# Computed minimum optical phonon frequency and elastic constant C33 for crystals that contain gallium

Below are 8 crystals that contain gallium. Their minimum optical phonon frequency and elastic constant C33 were calculated with PET-OMAD-S+D3(BJ). The program was UPET 0.3.1. The column with the mean atomic mass needs no calculation. The formula determines it.

```
crystal     structure  min. optical phonon at Γ (cm⁻¹)  C33 (GPa)  mean atomic mass (u)
Ga2SbAs         P-4m2                            65.16       90.8                  84.0
Al2GaSbAs2      I-4m2                            62.96       93.3                  65.9
AlGa5As4P2         R3                            55.12      157.3                  61.4
GaAlP2            R3m                            81.50      163.7                  39.7
GaInAsN          P3m1                            24.58      180.1                  68.4
GaBiSeO6         P312                           104.86      198.5                  50.4
YAl2GaN4        P-42m                           143.47      219.8                  33.6
Al2GaIn2N5        R3m                            57.93      356.1                  42.3
```

The highest elastic constant C33 in the table belongs to Al2GaIn2N5, at 356.1 GPa. The lowest belongs to Ga2SbAs, at 90.8 GPa. As a rule, a higher mean atomic mass goes with a lower elastic constant C33 in this table. An exception is GaInAsN. Its mean atomic mass of 68.4 u is higher than the 61.4 u of AlGa5As4P2. Its elastic constant C33 of 180.1 GPa is higher than the 157.3 GPa of AlGa5As4P2. The mean elastic constant C33 is 252.0 GPa for the 3 crystals that contain nitrogen. It is 140.7 GPa for the others.